**Point defects in crystals that contain carbon: distance to the site's neighbours and change in volume per atom**

Here are 16 point defects in crystals that contain carbon, each with its distance to the site's neighbours and change in volume per atom. None of these numbers is measured. They come from PET-OMat-S calculations that I ran in UPET.

<table>
<tr><th>crystal</th><th>crystal structure</th><th>defect</th><th>mean distance to neighbours (Å)</th><th>change in volume (%)</th></tr>
<tr><td>ZnSnSeC</td><td>I2_12_12_1</td><td>12.5% As</td><td>2.57</td><td>-0.2</td></tr>
<tr><td>Si4Ge3C</td><td>R3m</td><td>6.25% Al</td><td>2.41</td><td>0.6</td></tr>
<tr><td>Zr8C3N5</td><td>Cm</td><td>20% O</td><td>2.40</td><td>0.4</td></tr>
<tr><td>ZrHf7C8</td><td>C2/m</td><td>6.25% N</td><td>2.33</td><td>-0.4</td></tr>
<tr><td>Zr5Ga2C3</td><td>R-3m</td><td>Ti-doped, cell of 30 atoms</td><td>2.33</td><td>-1.1</td></tr>
<tr><td>Zr3MoC4</td><td>R-3m</td><td>6.25% B</td><td>2.31</td><td>0.5</td></tr>
<tr><td>Ta3SiC2</td><td>P6_3/mmc</td><td>6.25% B</td><td>2.24</td><td>0.4</td></tr>
<tr><td>Si9GeSnC</td><td>Cm</td><td>5.56% Co</td><td>2.23</td><td>-5.5</td></tr>
<tr><td>Ti6C5N</td><td>P-3m1</td><td>4.17% Hf</td><td>2.23</td><td>1.0</td></tr>
<tr><td>Ta2NbC3</td><td>Immm</td><td>25% Mn</td><td>2.18</td><td>-2.6</td></tr>
<tr><td>VGaC2</td><td>Cm</td><td>Sn-doped, cell of 40 atoms</td><td>2.16</td><td>1.3</td></tr>
<tr><td>SnC</td><td>Pnnm</td><td>25% As</td><td>2.16</td><td>-3.6</td></tr>
<tr><td>TiNb3Al2C2</td><td>P3m1</td><td>N-doped, cell of 32 atoms</td><td>2.15</td><td>-0.5</td></tr>
<tr><td>SiC</td><td>R3m</td><td>In-doped, cell of 40 atoms</td><td>2.13</td><td>2.6</td></tr>
<tr><td>TiC</td><td>rock salt</td><td>Mn-doped, cell of 32 atoms</td><td>2.12</td><td>-1.2</td></tr>
<tr><td>Si4GeC3</td><td>P-43m</td><td>B-doped, cell of 32 atoms</td><td>1.94</td><td>-3.7</td></tr>
</table>

I looked for a link between the distance to the site's neighbours and the change in volume per atom in these crystals and did not find a clear one. Averaging the distance to the site's neighbours gives 2.34 Å for the 4 crystals that contain zirconium and 2.21 Å for all the others. The distance to the site's neighbours barely separates Ta3SiC2 with 6.25% B (2.24 Å) from Si9GeSnC with 5.56% Co (2.23 Å). The change in volume per atom does, at 0.4 % against -5.5 %. The largest distance to the site's neighbours in the table belongs to ZnSnSeC with 12.5% As, at 2.57 Å, and the smallest to B-doped Si4GeC3, at 1.94 Å.